## Calculated distance to the site's neighbours, gap between filled and empty levels and change in volume per atom for point defects in crystals that contain chlorine

Here you find calculated distance to the site's neighbours, gap between filled and empty levels and change in volume per atom for 6 point defects in crystals that contain chlorine. The method is PBEsol, and the program is GPAW.

```
crystal     crystal structure                                                                defect  mean distance to neighbours (Å)  gap between filled and empty levels (eV)  change in volume (%)
CsRbCl2                P4/mmm                                             I-doped, cell of 32 atoms                            3.550                                       4.2                   2.7
Cs2NaAlCl6              Fm-3m                                            Ag-doped, cell of 40 atoms                            2.720                                       3.2                  -0.9
Ca2Br3Cl                   Pm                                            Cu-doped, cell of 24 atoms                            2.596                                       0.2                  -3.8
Ca2AsCl                  P3m1  Ag-doped, +1.5% biaxial strain in the (0001) plane, cell of 36 atoms                            2.853                                       0.0                   0.8
Cs6BrCl5                 Cmmm                                                                10% Se                            3.616                                       0.0                   1.3
PbCl2                    Pnma                                                                25% Sb                            2.967                                       0.0                   2.6
```

In this table, distance to the site's neighbours and gap between filled and empty levels show no clear relation. 3 crystals in the table contain caesium. Their mean gap between filled and empty levels is 2.5 eV. For the others, the mean is 0.1 eV.